For 10 arsenic-doped crystals, the table gives substitution energy and density of states near the Fermi level. The values come from rVV10 calculations run in VASP 6.6.1.

| crystal | crystal structure | defect | substitution energy (eV) | DOS within 0.4 eV of the Fermi level (states/eV per atom) |
|---|---|---|---|---|
| TiMo3Te2Se6 | Imm2 | As-doped, cell of 24 atoms | 1.296 | 0.63 |
| ZrWTe2S2 | P-6m2 | As-doped, cell of 24 atoms | 0.595 | 0.53 |
| TiVSn2Se8 | Cm | As-doped, cell of 24 atoms | 0.710 | 0.45 |
| NbWSe4 | P-6m2 | As-doped, cell of 24 atoms | 1.553 | 0.44 |
| TiMoSe2S2 | P3m1 | As-doped, cell of 24 atoms | 1.743 | 0.43 |
| VWTe2Se2 | P-6m2 | As-doped, cell of 24 atoms | 0.518 | 0.43 |
| VMoTe3S | P3m1 | As-doped, cell of 24 atoms | 0.591 | 0.41 |
| NbSnSeS3 | Cm | As-doped, cell of 36 atoms | 1.873 | 0.31 |
| TaNbPdSe6 | Cm | As-doped, cell of 45 atoms | 1.187 | 0.26 |
| HfTe2 | CdI2 type | As-doped, cell of 27 atoms | 0.598 | 0.24 |

Density of states near the Fermi level ranges from 0.24 states/eV per atom for As-doped HfTe2 up to 0.63 states/eV per atom for As-doped TiMo3Te2Se6. Substitution energy does not follow density of states near the Fermi level in any clear way here. The mean density of states near the Fermi level is 0.50 states/eV per atom among the 3 crystals that contain titanium and 0.37 states/eV per atom among the others.